# Calculation record: densities of crystals that contain barium

Listed below are 11 crystals that contain barium with their densities, calculated in SevenNet at the SevenNet-0 level. The column of mean atomic mass is derived from the formula alone.

| crystal | structure | mean atomic mass (u) | density (g/cm³) |
|---|---|---|---|
| BaCaO4 | Cmmm | 40.2 | 4.41 |
| KBaZrNbO6 | F-43m | 45.7 | 5.26 |
| BaSrZrTiO6 | P4mm | 46.0 | 5.47 |
| Ba2WTeO8 | I-4 | 59.5 | 5.57 |
| BaSnSO2 | P4/mmm | 64.0 | 5.78 |
| Ba2FeMoO6 | Fm-3m | 52.2 | 6.17 |
| BaSc2HfO6 | P4/mmm | 50.2 | 6.34 |
| BaNi2As2 | I4/mmm | 80.9 | 6.59 |
| BaRu2SnO6 | Imm2 | 55.4 | 6.93 |
| Ba2TiPbO6 | Fm-3m | 62.6 | 7.08 |
| BaTa2Al2Pb3O12 | I4mm | 68.3 | 8.91 |

The density is highest for BaTa2Al2Pb3O12, at 8.91 g/cm³, and lowest for BaCaO4, at 4.41 g/cm³. Crystals with a higher density tend to have a higher mean atomic mass. BaSc2HfO6 and Ba2WTeO8 depart from this tendency. The density of BaSc2HfO6 is higher (6.34 g/cm³ against 5.57 g/cm³), but its mean atomic mass is lower (50.2 u against 59.5 u). Although the atoms of Ba2WTeO8 are heavier than those of BaSc2HfO6, Ba2WTeO8 is the less dense crystal. The reason is the volume per atom, 17.7 Å³ for Ba2WTeO8 and 13.1 Å³ for BaSc2HfO6. Density is mean atomic mass divided by this volume.